Values of distance to the site's neighbours, substitution energy and change in volume per atom in vanadium-doped crystals

The table below lists the distance to the site's neighbours, substitution energy and change in volume per atom of 6 vanadium-doped crystals, all calculated with PBEsol in VASP 6.6.1.

```
crystal    crystal structure                     defect  mean distance to neighbours (Å)  substitution energy (eV)  change in volume (%)
BaSrTi2O6               I4mm  V-doped, cell of 30 atoms                            1.927                     2.247                 -1.38
HfTiSi2                 R-3m  V-doped, cell of 32 atoms                            2.466                     0.965                 -0.83
TiSiC2                  P3m1  V-doped, cell of 48 atoms                            1.925                     0.694                 -0.61
NbAl3                 I4/mmm  V-doped, cell of 36 atoms                            2.781                     0.682                 -0.81
NbC                rock salt  V-doped, cell of 32 atoms                            2.174                     0.640                 -1.08
MoN2                P6_3/mmc  V-doped, cell of 24 atoms                            2.035                    -0.410                 -1.34
```

The distance to the site's neighbours is largest for V-doped NbAl3 (2.781 Å) and smallest for V-doped TiSiC2 (1.925 Å). There is no clear pattern linking the distance to the site's neighbours to the substitution energy in these data. A similar distance to the site's neighbours does not guarantee a similar substitution energy. V-doped BaSrTi2O6 and V-doped TiSiC2 sit at 1.927 Å and 1.925 Å, yet their substitution energy values are 2.247 eV and 0.694 eV.

We treat the defects as neutral, and the energies assume atoms are exchanged with the pure elements.